**Calculated density of states near the Fermi level and defect formation energy of point defects in crystals that contain copper**

We calculated the density of states near the Fermi level and defect formation energy of 11 point defects in crystals that contain copper. The method was PBEsol. The calculations ran in VASP.

| crystal | crystal structure | defect | DOS within 0.4 eV of the Fermi level (states/eV per atom) | defect formation energy (eV) |
|---|---|---|---|---|
| SrCu2Sb2 | P4/nmm | Sr interstitial, cell of 31 atoms | 0.281 | 2.989 |
| ZrCuSiAs | P4/nmm | Zr-on-Si antisite, cell of 32 atoms | 0.355 | 2.915 |
| CuPtSn2 | P-6m2 | Sn vacancy (next to 6 Pt), cell of 31 atoms | 0.407 | 2.896 |
| BaCu4As2 | R-3m | As vacancy, cell of 27 atoms | 0.331 | 1.938 |
| Cu5Pt | Cmmm | Cu vacancy (site 2 of 3), cell of 35 atoms | 0.355 | 1.297 |
| Al3Cu2 | C2/m | Cu vacancy, cell of 34 atoms | 0.335 | 0.869 |
| AlCuTe2 | P-3m1 | Cu-on-Te antisite, cell of 36 atoms | 0.243 | 0.769 |
| Al7Cu | P2/m | Cu vacancy, cell of 31 atoms | 0.387 | 0.672 |
| Cu3Sn | P6_3/mmc | Cu vacancy, cell of 23 atoms | 0.285 | 0.487 |
| Ba2CuHgO4 | P4/mmm | Li interstitial, cell of 33 atoms | 0.230 | -0.282 |
| LiYCu4 | F-43m | O interstitial, cell of 25 atoms | 0.435 | -2.937 |

Compare the density of states near the Fermi level with the defect formation energy. No clear pattern appears.

The defects are neutral. Their energies are for atoms exchanged with the pure elements.